Below you'll find minimum direct gaps of 9 crystals of space group P3m1, as calculated with LDA in FLEUR MaX-R8.1. The crystal structures had been relaxed with PBE before these calculations. Mean atomic mass in the table comes from the formula, not from the calculations.

| crystal | mean atomic mass (u) | minimum direct gap (eV) |
|---|---|---|
| TiZnBi2 | 133 | 0.686 |
| MgZn2CdTe4 | 97 | 0.775 |
| Li3LaBiP | 67 | 0.895 |
| Li3LaSbP | 52 | 0.948 |
| Li3LaAsP | 44 | 0.836 |
| LaAlO3 | 43 | 2.434 |
| ScAlP2 | 33 | 1.655 |
| TiSiC2 | 25 | 1.021 |
| Si4GeC5 | 25 | 2.807 |

Crystals with a higher mean atomic mass mostly have a smaller minimum direct gap, though not in every case. Not every crystal follows the trend. For LaAlO3 the mean atomic mass is 43 u, higher than the 25 u of TiSiC2, and still its minimum direct gap (2.434 eV) is larger than that of TiSiC2 (1.021 eV). For the 3 entries that contain lithium, the mean minimum direct gap comes to 0.893 eV. The remaining crystals average 1.563 eV.